### Calculated values of phonon-limited resistivity at 300 K and formation energy for a set of crystals of two elements

We ran PBEsol calculations in the unnamed code for 11 crystals of two elements, and the table shows the resulting phonon-limited resistivity at 300 K and formation energy.

\begin{tabular}{lrrr}
\hline
crystal & structure & resistivity from phonons at 300 K (μΩ cm) & formation energy (eV/atom) \\
\hline
InAg5 & P-62m & 4.5 & -0.051 \\
AgPd & R-3m & 2.8 & -0.054 \\
CuPd & R-3m & 2.7 & -0.079 \\
InAu2 & I4/mmm & 7.9 & -0.157 \\
Ti3In & Pm-3n & 81.3 & -0.177 \\
Ta3Ru & Fm-3m & 8.6 & -0.211 \\
InPd5 & P-62m & 10.5 & -0.311 \\
TaNi3 & P6\_3/mmc & 29.4 & -0.370 \\
Ti3Au & Pm-3n & 35.1 & -0.415 \\
TaPd3 & P6\_3/mmc & 23.4 & -0.485 \\
TaPd2 & Immm & 14.3 & -0.490 \\
\hline
\end{tabular}

At the upper end of the phonon-limited resistivity at 300 K range is Ti3In, with 81.3 μΩ cm. At the lower end is CuPd, with 2.7 μΩ cm. Crystals with a higher formation energy tend to have a lower phonon-limited resistivity at 300 K, though not in every case. One exception is Ti3In. Its formation energy is higher than that of TaPd2 (-0.177 eV/atom against -0.490 eV/atom), yet its phonon-limited resistivity at 300 K is higher (81.3 μΩ cm against 14.3 μΩ cm).